Calculated maximum shift of a host atom and defect formation energy across sodium vacancies

Listed below are 8 sodium vacancies, each with its maximum shift of a host atom and defect formation energy as calculated with PET-MAD-S 1.6 in UPET.

```
crystal     crystal structure                                      defect  max. shift of a host atom (Å)  defect formation energy (eV)
Na2Cd3S4                P-43m  Na vacancy (site 2 of 2), cell of 35 atoms                          0.127                          3.65
Na2Li4InSb               R-3m                Na vacancy, cell of 31 atoms                          0.621                          0.56
NaCuSe                 P4/nmm                Na vacancy, cell of 23 atoms                          0.096                          1.55
Na2CdSn              P6_3/mmc                Na vacancy, cell of 31 atoms                          0.456                          0.78
NaAu2             cubic Laves                Na vacancy, cell of 23 atoms                          0.236                          1.45
NaCuAs               P6_3/mmc                Na vacancy, cell of 23 atoms                          0.013                          2.36
NaAg2             cubic Laves                Na vacancy, cell of 23 atoms                          0.186                          1.16
NaCu2             cubic Laves                Na vacancy, cell of 47 atoms                          0.126                          1.38
```

As a rule, the defect formation energy tends to be lower where the maximum shift of a host atom is larger. Against this tendency, the Na vacancy in Na2Cd3S4 has a larger maximum shift of a host atom than the Na vacancy in NaCuSe (0.127 Å against 0.096 Å) but a higher defect formation energy (3.65 eV against 1.55 eV). Similar in maximum shift of a host atom (0.127 Å and 0.126 Å), the crystals the Na vacancy in Na2Cd3S4 and the Na vacancy in NaCu2 nonetheless differ markedly in defect formation energy, at 3.65 eV and 1.38 eV. Across the table, the defect formation energy is highest for the Na vacancy in Na2Cd3S4 (3.65 eV) and lowest for the Na vacancy in Na2Li4InSb (0.56 eV). The energies listed are for neutral defects, with atoms exchanged with the pure elements.